For 9 crystals of space group P1, the bulk modulus and density were calculated with PET-OMAD-S. The calculations were run in UPET, and the results are collected in the table below.

| crystal | bulk modulus (GPa) | density (g/cm³) |
|---|---|---|
| Mg4Te2SeS | 40.5 | 3.38 |
| ScAl6GaN8 | 187.3 | 3.66 |
| BeAg2SiS4 | 71.5 | 4.25 |
| LiZnPTeSe3 | 22.8 | 4.33 |
| Cd2SiGeAsP3 | 72.8 | 4.62 |
| AlGaInAs3 | 60.5 | 4.93 |
| YAlGaN3 | 161.2 | 4.95 |
| Zn2Cd3TeSeS3 | 57.7 | 5.21 |
| Zn2CdHg7Te10 | 41.9 | 7.32 |

- No clear trend connects the bulk modulus with the density here.
- Among the 3 entries that contain cadmium, the mean density is 5.72 g/cm³. Among the other entries, it is 4.25 g/cm³.
- The density ranges from 3.38 g/cm³ for Mg4Te2SeS to 7.32 g/cm³ for Zn2CdHg7Te10.

Whether each of these crystals can actually be made is not shown by such calculations. Some are known only on paper.